**The Young's modulus, elastic constant C11, elastic constant C12 and elastic constant C44 of crystals that contain tin**

The following table gathers the Young's modulus, elastic constant C11, elastic constant C12 and elastic constant C44 of 12 crystals that contain tin. All values come from calculations with GFN1-xTB, carried out in tblite.

```json
[
  {"crystal": "Rh7Sn (Fm-3m)", "Young's modulus (GPa)": 268.5, "C11 (GPa)": 311.0, "C12 (GPa)": 163.55, "C44 (GPa)": 131.19},
  {"crystal": "Si5Sn (P31m)", "Young's modulus (GPa)": 97.4, "C11 (GPa)": 134.7, "C12 (GPa)": 56.26, "C44 (GPa)": 29.00},
  {"crystal": "Si4Ge5Sn (I-4)", "Young's modulus (GPa)": 94.2, "C11 (GPa)": 118.4, "C12 (GPa)": 51.61, "C44 (GPa)": 44.77},
  {"crystal": "Si7GeSn2 (R3m)", "Young's modulus (GPa)": 76.2, "C11 (GPa)": 107.9, "C12 (GPa)": 46.59, "C44 (GPa)": 25.05},
  {"crystal": "Si2Ge5Sn3 (R3m)", "Young's modulus (GPa)": 65.8, "C11 (GPa)": 94.6, "C12 (GPa)": 46.93, "C44 (GPa)": 22.42},
  {"crystal": "Si2GeSn3 (P3m1)", "Young's modulus (GPa)": 58.8, "C11 (GPa)": 102.0, "C12 (GPa)": 52.20, "C44 (GPa)": 18.02},
  {"crystal": "SiGe4Sn5 (R3m)", "Young's modulus (GPa)": 50.6, "C11 (GPa)": 85.8, "C12 (GPa)": 48.12, "C44 (GPa)": 17.08},
  {"crystal": "SiSn7 (P-43m)", "Young's modulus (GPa)": 50.1, "C11 (GPa)": 77.7, "C12 (GPa)": 52.35, "C44 (GPa)": 23.63},
  {"crystal": "Si2Ge4SnPb (P3m1)", "Young's modulus (GPa)": 42.2, "C11 (GPa)": 74.3, "C12 (GPa)": 54.84, "C44 (GPa)": 17.75},
  {"crystal": "Pt7Sn (Fm-3m)", "Young's modulus (GPa)": 39.0, "C11 (GPa)": 235.1, "C12 (GPa)": 190.78, "C44 (GPa)": 9.30},
  {"crystal": "Si9GeSn6 (R3m)", "Young's modulus (GPa)": 32.2, "C11 (GPa)": 64.7, "C12 (GPa)": 50.47, "C44 (GPa)": 15.28},
  {"crystal": "SiSn4 (R-3m)", "Young's modulus (GPa)": 20.2, "C11 (GPa)": 69.7, "C12 (GPa)": 64.10, "C44 (GPa)": 9.91}
]
```

- We can see a general tendency here: where the Young's modulus is higher, the elastic constant C44 is mostly higher as well.
- Looking closely, Si2GeSn3 and SiSn7 do not fit the pattern. The Young's modulus is 58.8 GPa for Si2GeSn3 and 50.1 GPa for SiSn7, while the elastic constant C44 is 18.02 GPa for Si2GeSn3 and 23.63 GPa for SiSn7, so the elastic constant C44 of Si2GeSn3 is lower.
- The Young's modulus ranges from 20.2 GPa for SiSn4 up to 268.5 GPa for Rh7Sn.